For 15 crystals that contain phosphorus, the table gives the volume per atom and density as calculated with PET-OMat-S using UPET. The column of mean atomic mass is taken from the formula of each crystal.

```
crystal      structure  volume per atom (Å³)  density (g/cm³)  mean atomic mass (u)
Al2B3P5             Cm                 15.03             2.67                 24.13
Al6PN5            P3m1                 11.88             3.06                 21.91
Al3InAs2P2  I2_12_12_1                 23.42             3.61                 50.94
Sc2B2SbP3         Fmm2                 18.66             3.63                 40.78
AlGa2InP4        P-4m2                 22.18             3.79                 50.64
Ga5In3P8            Pm                 22.84             4.27                 58.80
GaInP2          Pmn2_1                 23.50             4.35                 61.62
Ga2InSb2P        I-4m2                 28.75             5.09                 88.13
In7As6P             R3                 29.18             5.22                 91.73
Ga4PN3           P-43m                 13.83             5.28                 43.99
Ga6PN5              Cm                 13.05             5.51                 43.28
Hg2PCl            P3m1                 30.03             6.46                116.90
Nb8As3P5            Cm                 16.80             6.94                 70.18
Ta3Nb3As5P          Cm                 17.46             9.72                102.26
RuWP2           Pmn2_1                 14.18            10.15                 86.71
```

Crystals with a higher mean atomic mass tend to have a higher density, though not in every case. One exception is Ga5In3P8. It has a higher mean atomic mass than Ga6PN5, 58.80 u against 43.28 u, but a lower density, 4.27 g/cm³ against 5.51 g/cm³. Because density is the mean atomic mass divided by the volume per atom, the larger volume per atom of Ga5In3P8 decides the comparison. It is 22.84 Å³, against 13.05 Å³ for Ga6PN5, so Ga5In3P8 is the less dense of the two in spite of its heavier atoms. At 10.15 g/cm³, the density of RuWP2 is the highest in the table. That of Al2B3P5, at 2.67 g/cm³, is the lowest. For Ga2InSb2P and RuWP2, the mean atomic mass is close, at 88.13 u and 86.71 u. The density, at 5.09 g/cm³ and 10.15 g/cm³, is not.